# Band gaps of crystals that contain germanium from calculation

We calculated the band gaps of 7 crystals that contain germanium using mBJ as implemented in VASP 6.6.1, and the results are collected in the following table. Prior to these calculations, all structures were relaxed with r2SCAN. The mean atomic mass requires no calculation, as it is fixed by the chemical formula.

\begin{tabular}{lrr}
\hline
crystal & band gap (eV) & mean atomic mass (u) \\
\hline
Ge2Sn4Te3Se3 (P2/m) & 0.0 & 103.32 \\
PdRuGe2 (Pmn2\_1) & 0.0 & 88.19 \\
ZnCu2GeTe2Se2 (P1) & 0.4 & 84.78 \\
Hf3GeO8 (Pmmm) & 3.4 & 61.34 \\
Ge2Sb2S5 (Cm) & 0.4 & 61.01 \\
ZrTi2Ge3O9 (P4/mmm) & 1.8 & 36.59 \\
TiGeO4 (I4\_1/a) & 3.6 & 30.75 \\
\hline
\end{tabular}

A smaller band gap is mostly found in crystals whose mean atomic mass is higher. For Hf3GeO8 and Ge2Sb2S5 the tendency does not hold. With 61.34 u, the mean atomic mass of Hf3GeO8 is higher than the 61.01 u of Ge2Sb2S5, yet its band gap, 3.4 eV, is larger than 0.4 eV. Averaged over the 3 crystals that contain oxygen, the band gap is 2.9 eV, compared with 0.2 eV for the others. Hf3GeO8 and Ge2Sb2S5 are almost equal in mean atomic mass, at 61.34 u and 61.01 u, but their band gaps of 3.4 eV and 0.4 eV are clearly distinct.

Whether each of these crystals can actually be made cannot be decided from such calculations, and some are known only on paper.